For 6 crystals of space group P6_322 that contain oxygen, the table gives the band gap and volume per atom as calculated with PBE in VASP 6.6.1.

| crystal | band gap (eV) | volume per atom (Å³) |
|---|---|---|
| CO2 | 5.464 | 8.961 |
| LiTaO3 | 3.174 | 10.061 |
| Zr3O | 0.000 | 18.049 |
| GeO2 | 3.097 | 18.155 |
| SiO2 | 5.445 | 16.284 |
| SnO2 | 1.913 | 24.891 |

On the whole, the band gap is smaller where the volume per atom is larger. Against this tendency, GeO2 has a larger volume per atom than Zr3O (18.155 Å³ against 18.049 Å³) and still a larger band gap (3.097 eV against 0.000 eV). The volume per atom ranges from 8.961 Å³ for CO2 to 24.891 Å³ for SnO2.

With PBE, volumes usually come out slightly larger than measured, which makes the densities slightly too low.